Crystals that contain bromine compared by mean nearest-neighbour distance, maximum zone-centre phonon frequency without LO shift and effective electron mass

The table lists the mean nearest-neighbour distance, maximum zone-centre phonon frequency without LO shift and effective electron mass of 7 crystals that contain bromine, all calculated with PBE+D3(BJ) in the unnamed plane-wave code.

| crystal | structure | mean nearest-neighbour distance (Å) | max. phonon at Γ, no LO shift (cm⁻¹) | electron mass (mₑ) |
|---|---|---|---|---|
| InCuBr4 | P2/m | 2.670 | 200 | 0.4 |
| AgSbBr4 | P3m1 | 2.770 | 203 | 2.2 |
| CaCdBr4 | P2/m | 2.823 | 224 | 0.4 |
| LiBiBr2Cl2 | Cmmm | 2.685 | 263 | 0.6 |
| Zn2BrCl3 | P3m1 | 2.501 | 265 | 0.3 |
| Sc2Br3F3 | R3 | 2.281 | 392 | 2.9 |
| Sc2H3Br3 | R32 | 2.218 | 1478 | 0.9 |

Among these crystals, Sc2H3Br3 has the smallest mean nearest-neighbour distance, 2.218 Å, and CaCdBr4 the largest, 2.823 Å. The maximum zone-centre phonon frequency without LO shift and the mean nearest-neighbour distance largely run against each other: a higher maximum zone-centre phonon frequency without LO shift usually comes with a smaller mean nearest-neighbour distance. CaCdBr4 and InCuBr4 provide a counterexample. The maximum zone-centre phonon frequency without LO shift of CaCdBr4 is higher (224 cm⁻¹ against 200 cm⁻¹), but the mean nearest-neighbour distance of CaCdBr4 is larger (2.823 Å against 2.670 Å).